Films that contain barium: surface energy, work function and density of states near the Fermi level

For 12 films that contain barium, the table gives the surface energy, work function and density of states near the Fermi level obtained from PBE calculations in CP2K.

| crystal | crystal structure | film | surface energy (J/m²) | work function (eV) | DOS within 0.2 eV of the Fermi level (states/eV per atom) |
|---|---|---|---|---|---|
| Ba2PdO3(010) | Immm | 6.2 Å | 0.88 | 3.1 | 0.6 |
| BaZn2Ga2(100) | P4/nmm | 9.0 Å | 0.71 | 3.4 | 0.7 |
| BaCuRuAs2(100) | I-4m2 | 4.1 Å | 0.68 | 4.2 | 0.7 |
| BaPtSb(11-20) | P-6m2 | 9.2 Å | 0.65 | 3.5 | 0.8 |
| BaHfZn2(110) | P4/mmm | 7.5 Å | 0.63 | 2.8 | 1.0 |
| BaNi2As2(010) | C2/m | 8.4 Å | 0.62 | 3.8 | 0.7 |
| BaPtAs(001) | P2_13 | 6.8 Å | 0.61 | 3.3 | 0.3 |
| BaNiCuAs2(100) | I-4m2 | 4.2 Å | 0.60 | 4.4 | 0.6 |
| BaPd2As2(100) | I4/mmm | 4.5 Å | 0.56 | 3.3 | 0.5 |
| BaHfCCl(11-20) | R3m | 5.4 Å | 0.51 | 1.8 | 0.4 |
| BaSn(001) | Cmcm | 9.5 Å | 0.50 | 2.9 | 0.9 |
| BaHfO2(11-20) | R3m | 3.7 Å | 0.12 | 2.0 | 0.7 |

The density of states near the Fermi level ranges from 0.3 states/eV per atom for BaPtAs(001) to 1.0 states/eV per atom for BaHfZn2(110). Between the surface energy and the density of states near the Fermi level, no clear relation can be seen in these results. With a surface energy of 0.61 J/m² for BaPtAs(001) and 0.60 J/m² for BaNiCuAs2(100), the two are almost alike in this respect, while their densities of states near the Fermi level of 0.3 states/eV per atom and 0.6 states/eV per atom differ clearly.